The table below gives the density and volume per atom of 10 crystals of space group P6/mmm, calculated with PET-OMat-S in UPET.

```json
[
  {"crystal": "Li4CuAsF3", "density (g/cm³)": 3.119, "volume per atom (Å³)": 13.21},
  {"crystal": "LaTiPb4", "density (g/cm³)": 9.701, "volume per atom (Å³)": 28.97},
  {"crystal": "BaAl9Ni2", "density (g/cm³)": 3.796, "volume per atom (Å³)": 18.14},
  {"crystal": "YNi5", "density (g/cm³)": 7.850, "volume per atom (Å³)": 13.48},
  {"crystal": "ScMn6Sn6", "density (g/cm³)": 7.927, "volume per atom (Å³)": 17.51},
  {"crystal": "FePb", "density (g/cm³)": 10.813, "volume per atom (Å³)": 20.20},
  {"crystal": "FeSn", "density (g/cm³)": 7.989, "volume per atom (Å³)": 18.14},
  {"crystal": "EuAg5", "density (g/cm³)": 8.745, "volume per atom (Å³)": 21.88},
  {"crystal": "FeSi", "density (g/cm³)": 5.340, "volume per atom (Å³)": 13.05},
  {"crystal": "FeGe", "density (g/cm³)": 7.405, "volume per atom (Å³)": 14.41}
]
```

The density ranges from 3.119 g/cm³ for Li4CuAsF3 up to 10.813 g/cm³ for FePb. Taken as a whole, the table suggests that a larger volume per atom usually accompanies a higher density. One departure from the trend involves YNi5 and BaAl9Ni2. The density is 7.850 g/cm³ for YNi5 and 3.796 g/cm³ for BaAl9Ni2, whereas the volume per atom is 13.48 Å³ and 18.14 Å³ respectively, so the volume per atom of YNi5 is smaller despite its higher density. Mean atomic mass (in u) divided by volume per atom (in Å³) gives the density, and multiplying by 1.6605 puts it in g/cm³. Moving down the group within the series FeSi 5.340 g/cm³, FeGe 7.405 g/cm³, FeSn 7.989 g/cm³, FePb 10.813 g/cm³, the density goes up each time.